Computed Young's modulus, formation energy and bulk modulus for crystals of three elements

The table below gives the Young's modulus, formation energy and bulk modulus of 11 crystals of three elements, all calculated with PBEsol in the unnamed plane-wave code.

| crystal | structure | Young's modulus (GPa) | formation energy (eV/atom) | bulk modulus (GPa) |
|---|---|---|---|---|
| LuScF6 | P2/m | 113.0 | −3.91 | 98.5 |
| ZrGe2O6 | P-31m | 301.0 | −2.31 | 224.6 |
| Cs4BrCl3 | Im-3m | 26.1 | −1.98 | 17.7 |
| HgSO4 | Pmn2_1 | 52.7 | −1.10 | 64.2 |
| Zr4As3N | Pm-3m | 184.9 | −0.97 | 144.0 |
| ScTaC2 | Imma | 456.1 | −0.75 | 254.0 |
| Ta4SiC3 | P6_3/mmc | 402.4 | −0.64 | 281.9 |
| ScVSi4 | F222 | 250.0 | −0.47 | 140.1 |
| Ru4Te5Se3 | R3 | 216.7 | −0.38 | 138.3 |
| TiTaW2 | Heusler | 190.2 | −0.02 | 233.3 |
| Co2WMo | Cmmm | 354.1 | 0.00 | 295.1 |

The bulk modulus ranges from 17.7 GPa for Cs4BrCl3 up to 295.1 GPa for Co2WMo. Broadly, the higher the Young's modulus, the higher the bulk modulus, though the rule is not strict.

ScTaC2 has a higher Young's modulus than Co2WMo (456.1 GPa against 354.1 GPa), but its bulk modulus, 254.0 GPa, is lower than that of Co2WMo, 295.1 GPa. Averaged over the 3 crystals that contain tantalum, the bulk modulus is 256.4 GPa. For the others it is 140.3 GPa.